Calculated values of lattice parameter a and density of states near the Fermi level are reported here for 12 crystals of space group P3m1. They were obtained with VASP at the MS-PBEl level.

| crystal | a (Å) | DOS within 0.2 eV of the Fermi level (states/eV per atom) |
|---|---|---|
| RuWN2 | 2.85 | 0.573 |
| V3Al2WC2 | 2.93 | 0.548 |
| V3Ga2WC2 | 2.96 | 0.555 |
| V3WSi2C2 | 3.01 | 0.560 |
| NbVN2 | 3.09 | 0.427 |
| NbAlN2 | 3.15 | 0.448 |
| TaWSi2C4 | 3.17 | 0.391 |
| TiWSiC3 | 3.18 | 0.370 |
| TiMoSiC3 | 3.18 | 0.415 |
| TiCrSiC3 | 3.18 | 0.193 |
| NbGaN2 | 3.19 | 0.396 |
| TiTaSi2C4 | 3.22 | 0.280 |

TiTaSi2C4 shows the largest lattice parameter a of all entries, 3.22 Å. At the other end of the range lies RuWN2, with 2.85 Å. The lattice parameter a and the density of states near the Fermi level are inversely correlated in this set: a larger lattice parameter a is mostly accompanied by a lower density of states near the Fermi level. V3WSi2C2 and V3Al2WC2 depart from this trend: V3WSi2C2 has the larger lattice parameter a (3.01 Å against 2.93 Å), yet its density of states near the Fermi level is higher (0.560 states/eV per atom against 0.548 states/eV per atom). A comparison of TiMoSiC3 with TaWSi2C4 gives a further counter-example. Despite its larger lattice parameter a (3.18 Å, against 3.17 Å for TaWSi2C4), TiMoSiC3 shows a density of states near the Fermi level of 0.415 states/eV per atom, which is higher than the value of 0.391 states/eV per atom obtained for TaWSi2C4. TaWSi2C4 and TiCrSiC3 have almost the same lattice parameter a (3.17 Å and 3.18 Å) but clearly different values of density of states near the Fermi level (0.391 states/eV per atom and 0.193 states/eV per atom).